Table entries give the surface energy and mean nearest-neighbour distance for 12 films with (010) faces. These values come from PBE calculations carried out in GPAW 26.7.0.

| crystal | crystal structure | film | surface energy (J/m²) | mean nearest-neighbour distance (Å) |
|---|---|---|---|---|
| In8CuAu(010) | C222 | 6.1 Å | 0.377 | 2.80 |
| Ba3Zn2As4(010) | C2/m | 6.8 Å | 0.612 | 2.70 |
| TaW(010) | Cmmm | 4.6 Å | 2.747 | 2.68 |
| VPt2(010) | Immm | 9.5 Å | 2.654 | 2.66 |
| TiRe(010) | Cmmm | 18.2 Å | 2.547 | 2.65 |
| AlGa2Sb2As(010) | Imm2 | 6.4 Å | 0.530 | 2.59 |
| WMoSi4(010) | Cmmm | 15.7 Å | 2.399 | 2.58 |
| Pd2SiGe(010) | Pmc2_1 | 12.6 Å | 1.402 | 2.47 |
| Ga3InAs4(010) | Cm | 4.1 Å | 0.369 | 2.46 |
| CaF2(010) | Pnma | 3.6 Å | 0.220 | 2.26 |
| Ti2TaC3(010) | Immm | 4.4 Å | 1.813 | 2.14 |
| SiGeO4(010) | P2_12_12 | 4.7 Å | 0.870 | 1.68 |

The surface energy ranges from 0.220 J/m² for CaF2(010) to 2.747 J/m² for TaW(010). The surface energy does not follow the mean nearest-neighbour distance in any evident way.